Crystals that contain indium: formation energy, density and volume per atom

Entries: 6 crystals that contain indium. For each, formation energy, density and volume per atom as calculated with LDA (CP2K 2026.2).

```json
[
  {"crystal": "Ga3In3Sb2As4 (Cm)", "formation energy (eV/atom)": -0.18, "density (g/cm³)": 5.7, "volume per atom (Å³)": 26.8},
  {"crystal": "Al2GaIn3P6 (P3m1)", "formation energy (eV/atom)": -0.36, "density (g/cm³)": 4.0, "volume per atom (Å³)": 22.4},
  {"crystal": "ScInP2 (P4/mmm)", "formation energy (eV/atom)": -0.72, "density (g/cm³)": 4.8, "volume per atom (Å³)": 19.1},
  {"crystal": "ZnIn4CdO8 (F-43m)", "formation energy (eV/atom)": -1.68, "density (g/cm³)": 6.9, "volume per atom (Å³)": 13.1},
  {"crystal": "ScIn2Cu3O6 (C2/m)", "formation energy (eV/atom)": -1.71, "density (g/cm³)": 5.9, "volume per atom (Å³)": 13.1},
  {"crystal": "In4GeO8 (C2/m)", "formation energy (eV/atom)": -1.72, "density (g/cm³)": 6.5, "volume per atom (Å³)": 12.9}
]
```

Range of volume per atom: from 12.9 Å³ for In4GeO8 to 26.8 Å³ for Ga3In3Sb2As4. Where the formation energy is higher, the volume per atom is mostly larger too.